## Crystals of the Cu3Au type that contain aluminium: calculated lattice parameter a, electron mean free path at 300 K and electron–phonon coupling constant

For 9 crystals of the Cu3Au type that contain aluminium I computed the lattice parameter a, electron mean free path at 300 K and electron–phonon coupling constant with r2SCAN. The calculations were carried out in the unnamed plane-wave code, and the table summarizes the results. I obtained the mean atomic mass from the chemical formula alone, not from the calculations.

```
crystal  a (Å)  electron mean free path at 300 K (nm)  electron–phonon coupling λ  mean atomic mass (u)
LiAl3    4.000                                  18.59                        0.38                    22
ScAl3    4.085                                  22.72                        0.20                    31
TiAl3    3.955                                   9.36                        0.33                    32
YAl3     4.244                                  18.39                        0.25                    42
ZrAl3    4.085                                  10.20                        0.40                    43
Al3Rh    3.845                                  12.25                        0.30                    46
LuAl3    4.158                                  20.47                        0.24                    64
HfAl3    4.062                                  11.36                        0.38                    65
Zr3Al    4.376                                   4.33                        0.45                    75
```

The calculated electron–phonon coupling constant is smallest for ScAl3, with 0.20, and largest for Zr3Al, with 0.45. On the whole, the electron mean free path at 300 K falls as the electron–phonon coupling constant rises: where the electron–phonon coupling constant is larger, the electron mean free path at 300 K is mostly shorter. The trend breaks down for LiAl3 relative to Al3Rh. Its electron–phonon coupling constant is larger, at 0.38 against 0.30, but its electron mean free path at 300 K is longer, at 18.59 nm against 12.25 nm. The electron–phonon coupling constant does not vary monotonically along the series TiAl3 0.33, ZrAl3 0.40, HfAl3 0.38, in which a single element moves down its group.